## Calculated Fermi velocities of crystals that contain nickel

For 13 crystals that contain nickel I computed the Fermi velocities with r2SCAN. The calculations were carried out in GPAW, and the table summarizes the results. I took the crystal structures from earlier relaxations performed with PBEsol. The mean atomic mass follows from the formula and does not depend on the calculations.

```
crystal	mean atomic mass (u)	mean Fermi velocity (×10⁵ m/s)
NiSnTe2 (R-3m)	108	7.54
NiCu (WC type)	61	3.77
NiGe (CsCl type)	66	6.88
NiAuPdSn (P3m1)	120	5.13
AlNi3 (Cu3Au type)	51	3.27
NiTeSe (P3m1)	88	5.56
CoNiSiGe (P4mm)	55	3.58
Ni3Ge (Cu3Au type)	62	1.70
NiW2 (fluorite)	142	4.06
Ni3Si (Cu3Au type)	51	1.73
NbNiPt (Imm2)	116	4.72
NiW3 (Cu3Au type)	153	5.57
NiCu (P4/mmm)	61	3.15
```

I find the highest Fermi velocity for NiSnTe2 (7.54 ×10⁵ m/s) and the lowest Fermi velocity for Ni3Ge (1.70 ×10⁵ m/s). Crystals with a higher mean atomic mass tend to have a higher Fermi velocity as well, although the trend is not strict. The trend breaks down for NiW2 relative to NiGe. Its mean atomic mass is higher, at 142 u against 66 u, but its Fermi velocity is lower, at 4.06 ×10⁵ m/s against 6.88 ×10⁵ m/s.